The table lists 17 crystals that contain indium with their bulk modulus, Young's modulus and longitudinal speed of sound. We calculated these values with PET-MAD-S 1.6, using UPET.

| crystal | structure | bulk modulus (GPa) | Young's modulus (GPa) | longitudinal speed of sound (km/s) |
|---|---|---|---|---|
| ZnAlInTe2S2 | C2 | 37.87 | 53 | 3.82 |
| GaIn2Sb2As | P3m1 | 47.91 | 64 | 3.82 |
| In3Sb2P | I-4m2 | 49.03 | 61 | 3.85 |
| Ga3InSb2As2 | P3m1 | 52.33 | 74 | 4.08 |
| GaIn2SbAs2 | I-4m2 | 52.73 | 69 | 4.00 |
| Ga3In4As7 | C2 | 57.69 | 80 | 4.27 |
| Ga2InSbAsP | Pmn2_1 | 57.84 | 83 | 4.40 |
| InCuSe2 | P-4m2 | 58.81 | 57 | 3.92 |
| Al4InSb2P3 | Cm | 62.97 | 87 | 5.40 |
| In3Au7Sn2Bi3 | P3m1 | 64.19 | 10 | 2.42 |
| AlIn5P6 | P-4m2 | 66.70 | 84 | 5.00 |
| In5Sb2AsN2 | C2 | 69.46 | 78 | 4.17 |
| InAuPd2 | P4/mmm | 124.45 | 122 | 3.77 |
| Y2ScInN4 | C2/m | 168.13 | 260 | 7.08 |
| Al2GaIn2N5 | Cm | 176.30 | 238 | 7.31 |
| Sc3In2N5 | Immm | 191.10 | 310 | 7.66 |
| Ga5InN6 | P4/mmm | 233.27 | 334 | 7.36 |

At 334 GPa, Ga5InN6 shows the highest Young's modulus of the set. In3Au7Sn2Bi3 shows the lowest, with 10 GPa. Crystals with a higher longitudinal speed of sound tend to have a higher Young's modulus. The trend is not strict. The trend does not hold for Ga3InSb2As2 and InAuPd2. Ga3InSb2As2 has a longitudinal speed of sound of 4.08 km/s, which is higher than the 3.77 km/s of InAuPd2. Its Young's modulus of 74 GPa is still lower than the 122 GPa of InAuPd2. The mean Young's modulus is 244 GPa over the 5 crystals that contain nitrogen. It is 70 GPa over the remaining crystals.